## A comparison of surface energy and minimum direct gap across films with (100) faces

Using PBEsol in GPAW 26.7.0, I worked out the surface energy and minimum direct gap for 16 films with (100) faces, and these calculated values make up the table below.

```
crystal        crystal structure    film  surface energy (J/m²)  minimum direct gap (eV)
Al2O3(100)                  C2/m  17.2 Å                   0.75                     4.58
AlBN2(100)                Pmn2_1  12.7 Å                   0.85                     2.82
MgCd2S3(100)              Pmn2_1   4.1 Å                   0.43                     2.49
Zn5SeS4(100)                Imm2   5.7 Å                   0.54                     2.35
RbLiS(100)                P4/nmm  10.9 Å                   0.42                     2.33
K2HgO2(100)               I4/mmm   3.9 Å                   0.27                     1.91
WO3(100)                  P4/ncc   7.9 Å                   0.89                     1.66
HfMoO5(100)               Pmn2_1   9.6 Å                   0.36                     1.62
Zn6Te5Se(100)                 C2   6.4 Å                   0.36                     1.54
Si5C(100)                   Imm2   3.5 Å                   1.12                     1.34
In5P3N2(100)                Imm2   7.8 Å                   0.71                     0.96
AlCuO2(100)               Pna2_1   5.2 Å                   0.73                     0.92
In3SbAs2(100)              I-4m2   6.6 Å                   0.53                     0.69
NaAs(100)             P2_12_12_1   5.9 Å                   0.47                     0.59
Si2GeC(100)               Pmn2_1   8.2 Å                   0.80                     0.46
ScBSe3(100)                I-4m2   3.6 Å                   0.46                     0.45
```

Of the crystals in the table, Al2O3(100) has the largest minimum direct gap (4.58 eV) and ScBSe3(100) has the smallest minimum direct gap (0.45 eV). No clear trend links the surface energy to the minimum direct gap in this set of results. Averaged over the 3 crystals that contain aluminium, the minimum direct gap is 2.77 eV, compared with 1.41 eV for the rest.